**Calculated band gap and lattice parameter a of crystals with the rock-salt structure**

For 10 crystals with the rock-salt structure, band gap and lattice parameter a were calculated with vdW-DF-cx in SIESTA 5.4.2 and are tabulated below. Unlike the other columns, the mean atomic mass follows from the formula alone.

| crystal | band gap (eV) | a (Å) | mean atomic mass (u) |
|---|---|---|---|
| MgO | 4.46 | 4.2612 | 20.2 |
| MgS | 2.82 | 5.2438 | 28.2 |
| BaS | 2.24 | 6.3726 | 84.7 |
| MgSe | 2.05 | 5.5167 | 51.6 |
| ZnO | 1.00 | 4.2834 | 40.7 |
| VN | 0.00 | 4.0963 | 32.5 |
| YSe | 0.00 | 5.7253 | 83.9 |
| HfB | 0.00 | 4.8096 | 94.7 |
| LaS | 0.00 | 5.8493 | 85.5 |
| CdTe | 0.00 | 6.0442 | 120.0 |

- Crystals whose band gap is larger tend to have a lower mean atomic mass.
- An exception: BaS has the larger band gap (2.24 eV against 0.00 eV for VN) but a higher mean atomic mass (84.7 u against 32.5 u).
- In the series MgO 4.46 eV, MgS 2.82 eV, MgSe 2.05 eV, the band gap decreases with each step down the group.